Films with (010) faces: density of states near the Fermi level and work function

We calculated the density of states near the Fermi level and work function of 10 films with (010) faces with AM05 in SIESTA, and the table summarizes the results. We took the structures as relaxed with PBE and did not relax them again.

| crystal | crystal structure | film | DOS within 0.2 eV of the Fermi level (states/eV per atom) | work function (eV) |
|---|---|---|---|---|
| TiSi2(010) | Fddd | 4.1 Å | 0.775 | 4.219 |
| CoNiSiGe(010) | Pmc2_1 | 17.7 Å | 0.386 | 3.971 |
| CrFeTe2(010) | Imm2 | 17.1 Å | 0.793 | 4.430 |
| TiSi(010) | – | 7 Å, Si at the surface | 0.680 | 3.687 |
| AlNiCu(010) | Cm | 8.2 Å | 0.566 | 3.979 |
| TiTaSi4(010) | Amm2 | 3.6 Å | 0.984 | 4.492 |
| WMoSi4(010) | Cmmm | 3.9 Å | 1.108 | 4.390 |
| NbMo(010) | Cmmm | 18.4 Å | 0.787 | 4.138 |
| TiVSi4(010) | Amm2 | 3.5 Å | 1.244 | 4.339 |
| Nb3AsP2(010) | Imm2 | 10.1 Å | 0.614 | 4.296 |

The work function and the density of states near the Fermi level tend to go together in this table: a larger work function usually comes with a higher density of states near the Fermi level. The trend does not hold for CrFeTe2(010) and TiVSi4(010). The work function is 4.430 eV for CrFeTe2(010) and 4.339 eV for TiVSi4(010), while the density of states near the Fermi level is 0.793 states/eV per atom and 1.244 states/eV per atom respectively, so the density of states near the Fermi level of CrFeTe2(010) is lower. The same kind of deviation appears when AlNiCu(010) is compared with TiSi(010). The work function is larger for AlNiCu(010) than for TiSi(010), at 3.979 eV and 3.687 eV respectively, whereas the density of states near the Fermi level is lower for AlNiCu(010) than for TiSi(010), at 0.566 states/eV per atom against 0.680 states/eV per atom.